Table of formation energies for crystals of two elements

The formation energies in this table were calculated for 14 crystals of two elements with PBE. The calculations were run in the unnamed plane-wave code. The column for mean atomic mass needs no calculation, since it follows from the chemical formula.

| crystal | formation energy (eV/atom) | mean atomic mass (u) |
|---|---|---|
| LiH (zinc blende) | −0.37 | 4.0 |
| LiH (CsCl type) | −0.18 | 4.0 |
| BeCl2 (Ibam) | −1.48 | 26.6 |
| Be5Au (F-43m) | −0.09 | 40.3 |
| ZrO2 (cotunnite) | −3.30 | 41.1 |
| ZrAl3 (Pm-3m) | −0.46 | 43.0 |
| Zn3N2 (Ia-3) | 0.13 | 44.8 |
| SbO2 (C2/c) | −1.31 | 51.3 |
| Na2Te (antifluorite) | −0.94 | 57.9 |
| ScPd (CsCl type) | −0.89 | 75.7 |
| ScAg (CsCl type) | −0.29 | 76.4 |
| AuAl2 (fluorite) | −0.43 | 83.6 |
| Sr2Sb (I4/mmm) | −0.87 | 99.0 |
| PbTe (zinc blende) | −0.22 | 167.4 |

Zn3N2 shows the highest formation energy in the table (0.13 eV/atom), while the lowest belongs to ZrO2 (−3.30 eV/atom). In this table, the mean atomic mass and the formation energy show no clear relation to each other. A similar mean atomic mass does not mean a similar formation energy here: Be5Au and ZrO2 have mean atomic masses of 40.3 u and 41.1 u, but formation energies of −0.09 eV/atom and −3.30 eV/atom.